## Crystals that contain oxygen, with formation energy and density of states near the Fermi level

Listed: formation energy and density of states near the Fermi level of 10 crystals that contain oxygen, computed with PBE in GPAW.

| crystal | formation energy (eV/atom) | DOS within 0.2 eV of the Fermi level (states/eV per atom) |
|---|---|---|
| ZrTaNbO6 (P3m1) | −2.656 | 0.79 |
| Sc2SnPbO6 (P4/mmm) | −1.893 | 0.73 |
| LaRu2SbO6 (R3) | −1.482 | 0.69 |
| SrCoCO2 (P4/mmm) | −0.617 | 0.66 |
| SrNbAl2O6 (P4/mmm) | −2.477 | 0.22 |
| InBiSeO2 (I4mm) | −0.935 | 0.17 |
| ZnGeO2 (P4/nmm) | −1.035 | 0.15 |
| Sr2CuO3 (Immm) | −2.052 | 0.12 |
| Ba2NbPbO6 (P4/mmm) | −2.315 | 0.09 |
| Na2SnPbO4 (P-6m2) | −1.318 | 0.09 |

The density of states near the Fermi level and the formation energy vary independently of each other in this set, as far as can be seen.